Minimum direct gap, formation energy, effective hole mass and effective electron mass: results for crystals of space group R3

This table covers 9 crystals of space group R3. Listed are minimum direct gap, formation energy, effective hole mass and effective electron mass, calculated at the PBEsol level with ABINIT.

```
crystal,minimum direct gap (eV),formation energy (eV/atom),hole mass (mₑ),electron mass (mₑ)
ScGaIn2O6,2.6,-2.16,2.00,0.28
Al2GaInO6,3.4,-2.40,1.75,0.30
LuAl2GaO6,4.0,-2.88,3.15,0.36
HfZn2SiO6,3.5,-2.44,3.00,0.36
Si5SnC6,2.5,-0.05,0.63,0.38
LuAl3O6,5.2,-3.17,2.42,0.39
GaIn2BiO6,2.4,-1.55,1.95,0.53
SiGeSn2O6,3.0,-1.90,0.49,0.88
TiPbBi2O6,2.3,-1.72,1.02,0.90
```

Crystals with a higher formation energy mostly have a smaller minimum direct gap. Compare Si5SnC6 and TiPbBi2O6: Si5SnC6 has the higher formation energy (−0.05 eV/atom, −1.72 eV/atom), yet its minimum direct gap of 2.5 eV is larger than that of TiPbBi2O6, 2.3 eV. The 3 entries that contain aluminium have an average formation energy of −2.82 eV/atom, compared with −1.64 eV/atom for all other entries.

Whether each of these crystals can actually be made is not settled by calculations of this kind. Some of them exist only on paper.